### Films that contain iron: calculated mean nearest-neighbour distance and surface energy

For 11 films that contain iron, the table gives the mean nearest-neighbour distance and surface energy. These values come from calculations with MEAM, carried out in LAMMPS.

| crystal | crystal structure | film | mean nearest-neighbour distance (Å) | surface energy (J/m²) |
|---|---|---|---|---|
| FePt(101) | P4/mmm | 13.1 Å | 2.618 | 2.322 |
| MnFeCo2(010) | Imm2 | 4.0 Å | 2.401 | 1.979 |
| Fe5Co(010) | Cmmm | 8.0 Å | 2.438 | 2.309 |
| FeCo(100) | C2/m | 12.7 Å | 2.422 | 2.423 |
| FeCo3(110) | P4/mmm | 7.1 Å | 2.403 | 2.248 |
| Fe3Pt(111) | Cu3Au type | 4.2 Å | 2.534 | 2.306 |
| FePd3(111) | Cu3Au type | 11.2 Å | 2.700 | 1.776 |
| Fe4Ni(100) | C2/m | 11.6 Å | 2.445 | 2.305 |
| Fe2CoNi(100) | I4/mmm | 5.5 Å | 2.450 | 2.175 |
| FeNi3(111) | Cu3Au type | 4.1 Å | 2.452 | 1.916 |
| FePd(11-20) | R-3m | 6.7 Å | 2.578 | 2.025 |

Between the surface energy and the mean nearest-neighbour distance there is no clear relation in this table. No crystal in the table exceeds FeCo(100) in surface energy, which reaches 2.423 J/m² there, and none falls below FePd3(111), at 1.776 J/m².